## Density, band gap and formation energy of crystals of space group P-1

We calculated density, band gap and formation energy for 13 crystals of space group P-1 with PBE+D3(BJ), using VASP, and put the results in the table below. Just to be clear, the mean atomic mass comes from the formula, not from the calculations.

\begin{tabular}{lrrrr}
\hline
crystal & density (g/cm³) & band gap (eV) & formation energy (eV/atom) & mean atomic mass (u) \\
\hline
Sb8Te10SeS & 6.42 & 0.00 & -0.150 & 118.1 \\
GeSnSe4 & 5.89 & 0.00 & -0.242 & 84.5 \\
In2SeS & 5.74 & 0.71 & -0.535 & 85.2 \\
CaZn2CdBr8 & 4.61 & 2.89 & -1.325 & 76.9 \\
AgSbCl4 & 4.16 & 0.00 & -0.589 & 61.9 \\
HfSnCl8 & 3.53 & 2.48 & -1.486 & 58.1 \\
SbI3Cl8 & 3.43 & 0.93 & -0.630 & 65.5 \\
HfTiCl8 & 3.25 & 2.44 & -1.802 & 51.0 \\
Mg2BrCl3 & 2.78 & 5.09 & -1.928 & 39.1 \\
RbBH8O7 & 2.14 & 3.88 & -1.277 & 12.7 \\
NaBH8O7 & 1.80 & 3.98 & -1.281 & 9.1 \\
LiBH8O7 & 1.78 & 4.03 & -1.296 & 8.1 \\
KBH8O7 & 1.76 & 3.93 & -1.279 & 10.0 \\
\hline
\end{tabular}

In most cases, a crystal with a higher density also has a higher mean atomic mass. It doesn't hold for GeSnSe4 compared with In2SeS. Its density is higher (5.89 g/cm³ against 5.74 g/cm³), yet its mean atomic mass, at 84.5 u, is lower than that of In2SeS, at 85.2 u.